**Poisson's ratio, lattice parameter a and bulk modulus of crystals of space group P-42m that contain phosphorus**

We calculated the Poisson's ratio, lattice parameter a and bulk modulus of 13 crystals of space group P-42m that contain phosphorus with PET-OMAD-S in UPET 0.3.1. The table gives the values.

\begin{tabular}{lrrr}
\hline
crystal & Poisson's ratio & a (Å) & bulk modulus (GPa) \\
\hline
Al4AsPN2 & 0.262 & 4.95 & 115.6 \\
Ga4AsPN2 & 0.248 & 5.02 & 110.4 \\
Al6GaBP8 & 0.265 & 5.35 & 88.6 \\
In4AsPN2 & 0.308 & 5.48 & 83.8 \\
Al2GaInP4 & 0.288 & 5.57 & 77.1 \\
Li3PSe2S2 & 0.351 & 5.68 & 31.5 \\
Al4SbAsP2 & 0.280 & 5.69 & 69.4 \\
Al4SbAs2P & 0.274 & 5.74 & 65.9 \\
In4SbAsP2 & 0.296 & 6.08 & 54.2 \\
Ga2In2Sb3P & 0.301 & 6.13 & 49.8 \\
In4SbAs2P & 0.298 & 6.15 & 52.2 \\
Mg3Sb2As2P2 & 0.446 & 6.17 & 49.5 \\
In4Sb2AsP & 0.304 & 6.24 & 48.4 \\
\hline
\end{tabular}

A higher bulk modulus tended to go with a lower Poisson's ratio in this set. The tendency did not hold for In4AsPN2 and In4SbAsP2. Although the bulk modulus of In4AsPN2 was higher (83.8 GPa, compared with 54.2 GPa), its Poisson's ratio came out higher (0.308, compared with 0.296). Mg3Sb2As2P2 gave the highest Poisson's ratio of all the crystals listed (0.446), and Ga4AsPN2 gave the lowest Poisson's ratio (0.248).